The entries of the following table give the mean nearest-neighbour distance, density and formation energy of 16 crystals that contain titanium, as computed with PBEsol in the unnamed plane-wave code.

```
crystal,mean nearest-neighbour distance (Å),density (g/cm³),formation energy (eV/atom)
CaTiO3 (Amm2),1.96,3.92,-3.1943
HfTi2GeO8 (Pmm2),1.89,5.77,-2.7294
ZrTiGe2O6 (Pmm2),1.94,4.83,-2.2648
ZrHfTiN3 (Imm2),2.19,9.12,-1.8756
Ti3NbCN3 (R3m),2.12,6.18,-1.5554
HfTi2Nb3C3N3 (Cm),2.15,8.23,-1.2255
TiB2 (I4_1/amd),1.94,4.62,-1.1149
TiTa2CN2 (P-6m2),2.19,11.85,-1.0659
TiGe3N4O2 (P1),1.80,4.01,-0.9070
Ti2AlC (R3m),2.28,4.11,-0.7467
ZrTi2NbSi6Ge2 (C222),2.58,5.49,-0.6083
TiGaNi (P-62m),2.47,7.26,-0.5994
Ti2VMoSi4 (Pmm2),2.56,5.23,-0.4652
TiNbAl6 (P4/mmm),2.70,4.02,-0.4183
ZrTiSn2 (Pmn2_1),2.80,7.43,-0.3954
Ti7Ir (Pm-3),2.55,6.92,-0.2039
```

Among all entries, the largest mean nearest-neighbour distance is found for ZrTiSn2 and the smallest mean nearest-neighbour distance for TiGe3N4O2, with values of 2.80 Å and 1.80 Å respectively. On the whole, the formation energy follows the mean nearest-neighbour distance, with crystals of larger mean nearest-neighbour distance mostly showing a higher formation energy. The trend does not hold for every pair. For ZrHfTiN3 the mean nearest-neighbour distance is 2.19 Å, larger than the 1.80 Å of TiGe3N4O2, but the formation energy of ZrHfTiN3 is -1.8756 eV/atom, which is lower than the -0.9070 eV/atom found for TiGe3N4O2.